### Calculated density of states near the Fermi level, change in volume per atom and distance to the site's neighbours of point defects in crystals that contain niobium

We ran HSE06 calculations in the unnamed plane-wave code on 8 point defects in crystals that contain niobium and collected their density of states near the Fermi level, change in volume per atom and distance to the site's neighbours in the table below.

```
crystal   crystal structure                      defect  DOS within 0.4 eV of the Fermi level (states/eV per atom)  change in volume (%)  mean distance to neighbours (Å)
Nb2GaC             P6_3/mmc  Sn-doped, cell of 32 atoms                                                       0.32                   1.2                           3.0086
NbAl5Ni2             I4/mmm  Co-doped, cell of 32 atoms                                                       0.21                  -0.4                           2.5480
NbIr                 P4/mmm  Ta-doped, cell of 32 atoms                                                       0.65                   0.1                           2.8192
NbB2                 P6/mmm                    12.5% Al                                                       0.28                   9.5                           2.0186
Nb                      bcc  Al-doped, cell of 32 atoms                                                       1.11                  -0.6                           2.8531
Nb2Si3C5               P3m1                    8.33% Sb                                                       0.25                   1.9                           2.0837
Nb3Sn                 Pm-3n  Ge-doped, cell of 32 atoms                                                       0.89                  -1.1                           2.8546
NbS               NiAs type  Sb-doped, cell of 48 atoms                                                       0.49                   1.8                           2.6320
```

If you sort by change in volume per atom, you will see the distance to the site's neighbours fall as the change in volume per atom rises for most of the crystals, though not for every one. An exception to watch for is Sn-doped Nb2GaC. Its change in volume per atom of 1.2 % is above the -0.4 % of Co-doped NbAl5Ni2, and still its distance to the site's neighbours (3.0086 Å) is larger than that of Co-doped NbAl5Ni2 (2.5480 Å). The largest change in volume per atom belongs to NbB2 with 12.5% Al, with 9.5 %, and the smallest change in volume per atom to Ge-doped Nb3Sn, with -1.1 %.